The table below lists the longitudinal speed of sound, shear modulus and minimum optical phonon frequency of 10 crystals of three elements, calculated with PBEsol in Quantum ESPRESSO.

| crystal | structure | longitudinal speed of sound (km/s) | shear modulus (GPa) | min. optical phonon at Γ (cm⁻¹) |
|---|---|---|---|---|
| SrCdF4 | R-3m | 4.928 | 30 | 84 |
| MgPdSb | half-Heusler | 4.452 | 33 | 152 |
| YInCu2 | Heusler | 4.476 | 44 | 110 |
| Li2PdO2 | Immm | 5.720 | 47 | 218 |
| ZrPdSn | half-Heusler | 5.073 | 62 | 177 |
| InHO2 | Pmn2_1 | 6.027 | 67 | 101 |
| Al4PN3 | R3m | 8.885 | 68 | 96 |
| ZrCoAs | half-Heusler | 6.055 | 89 | 222 |
| ZrGeO4 | I4_1/a | 7.553 | 92 | 160 |
| YCo2B2 | I4/mmm | 6.819 | 116 | 168 |

The longitudinal speed of sound ranges from 4.452 km/s for MgPdSb up to 8.885 km/s for Al4PN3. In most cases a crystal with a higher longitudinal speed of sound than another also has a higher shear modulus. Not every pair follows this. For Al4PN3 and YCo2B2 the longitudinal speed of sound is 8.885 km/s and 6.819 km/s, and the shear modulus is 68 GPa and 116 GPa, so Al4PN3 has the higher longitudinal speed of sound but the lower shear modulus. Mean longitudinal speed of sound: 5.082 km/s for the 3 crystals that contain palladium, 6.392 km/s for all others.